**Crystals of space group R-3m that contain nitrogen compared by Fermi velocity and lattice parameter a**

Below are 10 crystals of space group R-3m that contain nitrogen with their Fermi velocity and lattice parameter a, all computed with r2SCAN using GPAW 26.7.0.

| crystal | mean Fermi velocity (×10⁵ m/s) | a (Å) |
|---|---|---|
| TiSiN2 | 3.999 | 2.767 |
| Mo2N | 4.061 | 2.882 |
| Ru2N | 4.399 | 2.756 |
| TiVN2 | 4.716 | 2.958 |
| Sr2N | 5.152 | 3.844 |
| Ca2N | 5.229 | 3.602 |
| Ti2CN | 6.176 | 3.027 |
| HfTiN2 | 6.453 | 3.123 |
| ZrNbN2 | 8.431 | 3.182 |
| Zr2CN | 8.460 | 3.284 |

On the whole, the lattice parameter a is larger for crystals whose Fermi velocity is higher. The tendency fails for HfTiN2 compared with Sr2N. Its Fermi velocity is higher (6.453 ×10⁵ m/s against 5.152 ×10⁵ m/s), but its lattice parameter a is smaller (3.123 Å against 3.844 Å). No crystal in the table exceeds Zr2CN in Fermi velocity (8.460 ×10⁵ m/s), and none falls below TiSiN2 (3.999 ×10⁵ m/s).